Calculated band gaps of crystals of space group Cc that contain phosphorus

Below are calculated values for 6 crystals of space group Cc that contain phosphorus. The table gives the band gaps, computed with PBE in CP2K. These calculations start from structures relaxed with a different method, PBEsol. The mean atomic mass comes from the formula, not from the calculations. Band gaps from PBE are usually smaller than measured ones.

```
crystal  mean atomic mass (u)  band gap (eV)
P2Te2O9                 35.47          3.637
Al3As2P                 43.63          1.504
Ga3P2N                  47.52          1.094
In3AsP2                 80.22          0.312
SiGe5P8                 45.64          0.216
BaPI                    98.40          0.149
```

The band gap is largest for P2Te2O9 (3.637 eV) and smallest for BaPI (0.149 eV). As a tendency, the mean atomic mass is lower in crystals whose band gap is larger. Ga3P2N and SiGe5P8 break the tendency. With 1.094 eV, Ga3P2N has a larger band gap than SiGe5P8, which has 0.216 eV. Yet the mean atomic mass of Ga3P2N, 47.52 u, is higher than that of SiGe5P8, 45.64 u.